Calculations with PET-MAD-S 1.6 in UPET gave the elastic constant C12, elastic constant C33 and Young's modulus listed here for 9 crystals of space group R3m that contain nitrogen. The mean atomic mass is not a calculated result but follows from the formula.

| crystal | C12 (GPa) | C33 (GPa) | Young's modulus (GPa) | mean atomic mass (u) |
|---|---|---|---|---|
| Si3GeSn2N8 | 132.1 | 548 | 386.3 | 36.17 |
| HfSi4GeN8 | 136.1 | 532 | 456.2 | 33.97 |
| B5As2P2N | 151.3 | 440 | 263.4 | 27.98 |
| HfNb4C2N3 | 183.1 | 376 | 310.5 | 61.62 |
| AlAuN2 | 122.5 | 299 | 125.1 | 62.99 |
| Al5P3N2 | 52.7 | 260 | 150.0 | 25.58 |
| In4P3N | 51.4 | 151 | 87.4 | 70.78 |
| GaInSbN | 46.3 | 137 | 69.8 | 80.08 |
| AlIn4Sb3N2 | 43.4 | 121 | 56.6 | 87.96 |

Of all entries, HfNb4C2N3 has the highest elastic constant C12 (183.1 GPa) and AlIn4Sb3N2 the lowest (43.4 GPa). Crystals with a higher Young's modulus mostly have a higher elastic constant C12 as well. Si3GeSn2N8 and B5As2P2N go against this tendency. The Young's modulus of Si3GeSn2N8 is higher (386.3 GPa against 263.4 GPa), yet its elastic constant C12 is lower: 132.1 GPa against 151.3 GPa. Splitting the table gives a mean elastic constant C12 of 47.0 GPa for the 3 crystals that contain indium and 129.6 GPa for all others.